Calculated substitution energy and change in volume per atom for 12 zinc-doped crystals are tabulated here. Method: MACE-MPA-0, program: MACE.

```
crystal	crystal structure	defect	substitution energy (eV)	change in volume (%)
Al2SiO5	Pnnm	Zn-doped, cell of 32 atoms	5.3	2.42
Sc2Ge2Te4Se	Cm	Zn-doped, cell of 36 atoms	2.4	0.86
Al2AsP	P3m1	Zn-doped, cell of 36 atoms	1.1	0.52
Pd2SiGe	Pmc2_1	Zn-doped, cell of 32 atoms	0.0	0.43
MnGaCo2	Heusler	Zn-doped, cell of 32 atoms	0.4	0.30
ZrAl3	I4/mmm	Zn-doped, cell of 32 atoms	0.2	0.00
CaAl2	cubic Laves	Zn-doped, cell of 24 atoms	0.0	-0.42
GaIn3O6	R3	Zn-doped, cell of 40 atoms	1.3	-0.84
InAgS2	I-42d	Zn-doped, cell of 32 atoms	-0.7	-1.15
NaLi6Sc	R-3m	Zn-doped, cell of 32 atoms	-0.8	-1.39
In2AsP	R3m	Zn-doped, cell of 28 atoms	-0.1	-1.54
Ga2In2SbAs3	Pm	Zn-doped, cell of 32 atoms	0.0	-1.58
```

As a rule, though not without exceptions, a crystal with a larger change in volume per atom also has a higher substitution energy. Zn-doped Pd2SiGe and Zn-doped GaIn3O6 run against this: Zn-doped Pd2SiGe has the larger change in volume per atom (0.43 % against -0.84 %), yet its substitution energy is lower, 0.0 eV against 1.3 eV. Zn-doped Ga2In2SbAs3 and Zn-doped InAgS2 give one more exception. Although the change in volume per atom of Zn-doped InAgS2 is larger (-1.15 % compared with -1.58 %), the substitution energy of Zn-doped InAgS2 is lower: -0.7 eV compared with 0.0 eV for Zn-doped Ga2In2SbAs3. Neutral defects only, with the pure elements as the source and sink of atoms.